The table below lists the maximum gap near the Fermi level, distance to the site's neighbours and maximum atomic spin moment of 11 point defects in crystals that contain lithium, all calculated with PBEsol in VASP 6.6.1.

\begin{tabular}{lrrrrr}
\hline
crystal & crystal structure & defect & max. gap near the Fermi level (eV) & mean distance to neighbours (Å) & max. spin moment of an atom (μB) \\
\hline
LiIO3 & P6\_3 & Co-doped, cell of 30 atoms & 1.750 & 2.0656 & 1.845 \\
LiAsO3 & R-3 & N-doped, cell of 40 atoms & 2.150 & 1.9527 & 0.565 \\
Li2H2SeO5 & P2\_1 & 5\% N & 2.409 & 1.7364 & 0.553 \\
LiVO3 & R-3 & 25\% Pb & 1.824 & 2.4846 & 0.367 \\
BaLi2MgAsPO8 & P3 & 16.7\% Hg & 2.224 & 2.4022 & 0.357 \\
LiAl4Cu3O8 & C2 & Pb-doped, cell of 32 atoms & 1.645 & 2.3900 & 0.342 \\
LiNbO3 & R-3 & Pb-doped, cell of 40 atoms & 2.482 & 2.4187 & 0.318 \\
LiAlO2 & P3m1 & Pb-doped, cell of 36 atoms & 3.308 & 2.4877 & 0.170 \\
Li2TiGeO5 & P4/nmm & Bi-doped, cell of 36 atoms & 2.388 & 2.1230 & 0.159 \\
Li7BiO6 & R3 & Cl-doped, cell of 28 atoms & 1.978 & 2.4060 & 0.155 \\
LiLa4AuO8 & Cmmm & Ba-doped, cell of 28 atoms & 1.663 & 2.5637 & 0.063 \\
\hline
\end{tabular}

Co-doped LiIO3 came out with the largest maximum atomic spin moment (1.845 μB), while Ba-doped LiLa4AuO8 had the smallest maximum atomic spin moment (0.063 μB). The table showed a tendency for the maximum atomic spin moment to be smaller in crystals whose distance to the site's neighbours was larger. Against this tendency, the maximum atomic spin moment of LiVO3 with 25% Pb (0.367 μB) was larger than that of Bi-doped Li2TiGeO5 (0.159 μB), even though LiVO3 with 25% Pb had the larger distance to the site's neighbours (2.4846 Å against 2.1230 Å).